# Table of formation energy, volume per atom and band gap for crystals of space group Immm

Listed here are the formation energy, volume per atom and band gap of 9 crystals of space group Immm. All values were obtained from r2SCAN calculations run in the unnamed code.

```
crystal   formation energy (eV/atom)  volume per atom (Å³)  band gap (eV)
TiV3S8                        -1.014                  17.9           0.00
TaPd2                         -0.460                  15.5           0.00
Ti3VS8                        -1.277                  19.2           0.00
NbPd2                         -0.444                  15.6           0.00
Pd2Mo                         -0.087                  14.8           0.00
TiPd2                         -0.662                  15.2           0.00
Li9BiSb2                      -0.695                  17.9           0.96
Li9Sb2As                      -0.748                  16.5           1.17
Li9SbAs2                      -0.765                  15.4           1.37
```

In terms of volume per atom, Ti3VS8 comes out on top with 19.2 Å³, and Pd2Mo at the bottom with 14.8 Å³. Volume per atom and formation energy run roughly against each other: the crystals with a larger volume per atom mostly have a lower formation energy. A counterexample is given by NbPd2 and TiPd2. Although NbPd2 has the larger volume per atom (15.6 Å³ against 15.2 Å³), a higher formation energy is obtained for it (-0.444 eV/atom against -0.662 eV/atom).